### The change in volume per atom, density of states near the Fermi level and distance to the site's neighbours of point defects in crystals that contain tin

The change in volume per atom, density of states near the Fermi level and distance to the site's neighbours of 12 point defects in crystals that contain tin were computed with PBEsol. VASP 6.6.1 was used for all runs, and the table shows the results.

\begin{tabular}{lrrrrr}
\hline
crystal & crystal structure & defect & change in volume (\%) & DOS within 0.4 eV of the Fermi level (states/eV per atom) & mean distance to neighbours (Å) \\
\hline
CuSnO2 & P4/nmm & 25\% Li & 2.9 & 0.3 & 2.0133 \\
SnC & Pnnm & 6.25\% As & -1.2 & 0.2 & 2.0918 \\
Si6Ge5Sn & P3m1 & Co-doped, cell of 36 atoms & -1.0 & 0.2 & 2.2479 \\
Hf2SnC & P6\_3/mmc & O-doped, cell of 32 atoms & -0.8 & 0.3 & 2.2953 \\
Co2AuSn & P-6m2 & 25\% Pd & -1.0 & 1.1 & 2.5577 \\
Si2GeSn & P3m1 & 25\% Mg & -1.3 & 0.2 & 2.5775 \\
CuAgSn & I4/mmm & 25\% Zn & -3.9 & 0.3 & 2.7305 \\
CdSnBiSb & R3m & 25\% Al & -1.3 & 0.2 & 2.7376 \\
Sn & P6\_3/mmc & As-doped, cell of 36 atoms & -0.7 & 0.2 & 2.7426 \\
AuSn & NiAs type & 25\% Ti & -5.1 & 0.6 & 2.7824 \\
CuAg4AuSn4 & Pm & 12.5\% Pb & 1.0 & 0.3 & 2.9916 \\
Pt2SnPb7 & Cm & 7.14\% Sb & -0.6 & 0.5 & 3.4168 \\
\hline
\end{tabular}

The largest change in volume per atom belongs to CuSnO2 with 25% Li, at 2.9 %. The smallest belongs to AuSn with 25% Ti, at −5.1 %. The density of states near the Fermi level does not follow the change in volume per atom in any clear way here.